The values of maximum shift of a host atom and defect formation energy in this table are calculated, not measured. They come from PBE+D3(BJ) runs in VASP 6.6.1 for 12 point defects in crystals that contain molybdenum.

```
crystal    crystal structure                                                                               defect  max. shift of a host atom (Å)  defect formation energy (eV)
Mo2SeS3               Pmn2_1                                                   S-on-Se antisite, cell of 24 atoms                           0.02                        −0.510
Mo4Se7S                 P3m1                                           Mo vacancy (site 4 of 4), cell of 35 atoms                           0.04                         5.352
VW2MoS8                 Pmm2                                      S-on-W antisite (site 1 of 2), cell of 24 atoms                           0.06                         5.697
MoS2                     R3m  S vacancy (site 2 of 2), +1.5% biaxial strain in the (0001) plane, cell of 35 atoms                           0.07                         1.817
ReMo3S8                 Pmm2                                    Re-on-Mo antisite (site 1 of 3), cell of 24 atoms                           0.08                         1.577
Ta2WMoS8                Pmm2                                                    Ta interstitial, cell of 25 atoms                           0.11                        −0.255
TaMoSe2S2              P-6m2          Ta-on-Se antisite, −3% biaxial strain in the (0001) plane, cell of 24 atoms                           0.16                         2.014
WMoTeSe3                P3m1                                    Se-on-W antisite (next to 6 Se), cell of 36 atoms                           0.20                         4.238
Mo2Se3S                P-6m2                                    Se-on-Mo antisite (site 2 of 3), cell of 36 atoms                           0.20                         5.074
WMoS4                  P-6m2            Mo interstitial, −3% biaxial strain in the (0001) plane, cell of 25 atoms                           0.95                         2.605
WMo3Se8                 Pmm2                                                     W interstitial, cell of 25 atoms                           1.04                         3.983
ZrMoTeS3                P3m1                                                     S interstitial, cell of 25 atoms                           1.16                         0.569
```

The largest maximum shift of a host atom here is 1.16 Å, for the S interstitial in ZrMoTeS3. The smallest is 0.02 Å, for the S-on-Se antisite in Mo2SeS3. The defect formation energy and the maximum shift of a host atom show no clear relation in this table.

The energies given are for neutral defects. Atoms are taken from or returned to the pure elements.